# Crystals of space group Cm, calculated formation energy, band gap and volume per atom

The table below lists the formation energy, band gap and volume per atom of 11 crystals of space group Cm, calculated with WC in SIESTA. The WC band gaps were expected to be somewhat smaller than measured ones, as is usual for this method.

| crystal | formation energy (eV/atom) | band gap (eV) | volume per atom (Å³) |
|---|---|---|---|
| AlGa3Bi3P | -0.01 | 0.0 | 29.10 |
| GaCd2CuS4 | -0.56 | 0.2 | 21.80 |
| Al3Ga3As4P2 | -0.42 | 1.3 | 22.27 |
| AlGaIn2O6 | -2.02 | 1.7 | 11.72 |
| HfNb5C3N3 | -1.15 | 0.0 | 11.09 |
| Sc4AlIn3N8 | -1.30 | 1.0 | 11.50 |
| MgZnGeO4 | -1.81 | 1.4 | 11.97 |
| Ta4Nb2AsPC4 | -0.23 | 0.0 | 13.99 |
| ZnCd2HgS4 | -0.67 | 1.0 | 23.21 |
| Al3GaO6 | -2.86 | 3.6 | 9.84 |
| Lu2AlGaO6 | -3.04 | 3.1 | 11.68 |

Crystals with a higher formation energy generally had a larger volume per atom as well. Against the tendency, HfNb5C3N3 shows a higher formation energy than AlGaIn2O6 (-1.15 eV/atom vs. -2.02 eV/atom), while its volume per atom is smaller (11.09 Å³ vs. 11.72 Å³).